Results for point defects in crystals that contain lutetium: calculated maximum gap near the Fermi level and maximum atomic spin moment

The 17 point defects in crystals that contain lutetium considered here were each calculated with PBE, using VASP 6.6.1, and their maximum gap near the Fermi level and maximum atomic spin moment are collected in the table.

```
crystal     crystal structure                                                                defect  max. gap near the Fermi level (eV)  max. spin moment of an atom (μB)
LuBi2ClO4              P4/mmm                                                              12.5% Ti                                 1.7                               0.7
LuAl2BiO6                  R3                                            Ge-doped, cell of 40 atoms                                 1.9                               0.3
NaLuO2               I4_1/amd                                            Pb-doped, cell of 32 atoms                                 2.2                               0.3
Lu2TaNbO8                  P2                                             N-doped, cell of 24 atoms                                 2.3                               0.4
La2Lu2Y2O9               P3m1                                            Cl-doped, cell of 45 atoms                                 2.4                               0.2
LuAl2GaO6                  R3                                            Sn-doped, cell of 40 atoms                                 2.5                               0.3
LaLuSO2                  P3m1  Ca-doped, +1.5% biaxial strain in the (0001) plane, cell of 35 atoms                                 2.5                               0.2
LuAlO3                    R3m                                            Ti-doped, cell of 35 atoms                                 2.9                               0.8
LuScB2O6                  R-3                                            Ti-doped, cell of 40 atoms                                 3.0                               0.9
LuScTa2O8                  C2                            Ta vacancy (site 2 of 2), cell of 23 atoms                                 3.2                               0.9
LuTaO4                   C2/c                                          Ta vacancy, cell of 23 atoms                                 3.3                               0.9
LuYSi2O7                   C2                                                               4.76% N                                 3.4                               0.5
LuYO3                     R32                                           Y vacancy, cell of 29 atoms                                 3.9                               0.6
Lu2Si2O7                 C2/m                                          Si vacancy, cell of 32 atoms                                 3.9                               0.7
LuY2ScO6                   R3                                            Cd-doped, cell of 40 atoms                                 4.0                               0.1
LuAl3O6                    R3                            Al vacancy (site 2 of 3), cell of 39 atoms                                 4.7                               0.3
LuF3                    P-3c1                    F vacancy (next to 9 F and 3 Lu), cell of 23 atoms                                 5.4                               0.2
```

Within this set, the maximum atomic spin moment offers no reliable guide to the maximum gap near the Fermi level. The largest maximum gap near the Fermi level in the table belongs to the F vacancy in LuF3, with 5.4 eV. At the other end of the range lies LuBi2ClO4 with 12.5% Ti, with 1.7 eV.